Table of change in volume per atom and distance to the site's neighbours for palladium-doped crystals

The following table gives change in volume per atom and distance to the site's neighbours for 18 palladium-doped crystals. Each value is a calculated one. The method is PBE, and the program is the unnamed code.

| crystal | crystal structure | defect | change in volume (%) | mean distance to neighbours (Å) |
|---|---|---|---|---|
| Co4RuSi10 | Immm | Pd-doped, cell of 30 atoms | 2.207 | 2.488 |
| LiAgO | P-42m | Pd-doped, cell of 24 atoms | 1.760 | 2.038 |
| MnFe6Co | P4/mmm | Pd-doped, cell of 32 atoms | 1.619 | 2.546 |
| Al2CoNi | Heusler | Pd-doped, cell of 32 atoms | 1.562 | 2.568 |
| NiPtSi2 | Pmc2_1 | Pd-doped, cell of 32 atoms | 1.406 | 2.621 |
| CoNiPt2Si4 | Pm | Pd-doped, cell of 32 atoms | 1.287 | 2.622 |
| CoCuSi4 | R-3m | Pd-doped, cell of 24 atoms | 1.159 | 2.472 |
| AlCu2Ag | Cmmm | Pd-doped, cell of 32 atoms | 0.744 | 2.757 |
| Cu2O | Pn-3m | Pd-doped, cell of 48 atoms | 0.486 | 2.056 |
| MgBe8CdCu2 | P-4m2 | Pd-doped, cell of 48 atoms | 0.414 | 2.645 |
| CaRh2 | cubic Laves | Pd-doped, cell of 24 atoms | 0.384 | 2.717 |
| PtRu2 | Immm | Pd-doped, cell of 27 atoms | 0.302 | 2.763 |
| Co3RuSi3Ge | R3 | Pd-doped, cell of 32 atoms | 0.203 | 2.650 |
| TaCo2Ir | P4/mmm | Pd-doped, cell of 32 atoms | 0.060 | 2.662 |
| Au3Pt5 | I4/mmm | Pd-doped, cell of 32 atoms | -0.491 | 2.831 |
| LuInAu2 | Heusler | Pd-doped, cell of 32 atoms | -0.503 | 2.968 |
| AgAu7 | Fm-3m | Pd-doped, cell of 32 atoms | -0.590 | 2.912 |
| In2Au | antifluorite | Pd-doped, cell of 24 atoms | -0.882 | 2.819 |

Crystals with a larger change in volume per atom mostly have a smaller distance to the site's neighbours. Pd-doped Al2CoNi and Pd-doped Cu2O break the pattern. The change in volume per atom is 1.562 % for Pd-doped Al2CoNi and 0.486 % for Pd-doped Cu2O. The distance to the site's neighbours is 2.568 Å for Pd-doped Al2CoNi and 2.056 Å for Pd-doped Cu2O, so that of Pd-doped Al2CoNi is larger.

This is not the only exception. For Pd-doped AlCu2Ag and Pd-doped Co3RuSi3Ge, the change in volume per atom is 0.744 % and 0.203 %, so Pd-doped AlCu2Ag has the larger change in volume per atom. The distance to the site's neighbours is 2.757 Å for Pd-doped AlCu2Ag and 2.650 Å for Pd-doped Co3RuSi3Ge, so the distance to the site's neighbours of Pd-doped AlCu2Ag is larger. Among these crystals, 4 contain gold. Their mean change in volume per atom is -0.617 %. For the rest it is 0.971 %.